Calculated degrees of spin polarisation near the Fermi level of crystals that contain titanium

This table gives degrees of spin polarisation near the Fermi level for 6 crystals that contain titanium. None of these values are measured. They come from LDA calculations carried out in VASP. All structures used here were first relaxed with PBE+D3(BJ). Keep in mind that the mean atomic mass is taken from the formula and is not an outcome of the calculations.

\begin{tabular}{lrrr}
\hline
crystal & structure & mean atomic mass (u) & degree of spin polarisation (\%) \\
\hline
Ti2VSe4S2 & P3m1 & 58.52 & 5.44 \\
TiReSe2S2 & P-6m2 & 76.02 & 5.89 \\
Ti2VSe2S4 & P3m1 & 48.10 & 6.00 \\
HfTiVTe6 & P3m1 & 115.88 & 14.91 \\
TiCl3 & R-3 & 38.55 & 95.48 \\
TiBr3 & R-3 & 71.89 & 96.85 \\
\hline
\end{tabular}

Looking at the degree of spin polarisation near the Fermi level column, the largest value is 96.85 % for TiBr3 and the smallest is 5.44 % for Ti2VSe4S2. Sorting the table by mean atomic mass does not bring the degree of spin polarisation near the Fermi level into any recognizable order. The mean degree of spin polarisation near the Fermi level is 5.78 % for the 3 crystals that contain sulfur and 69.08 % for all others.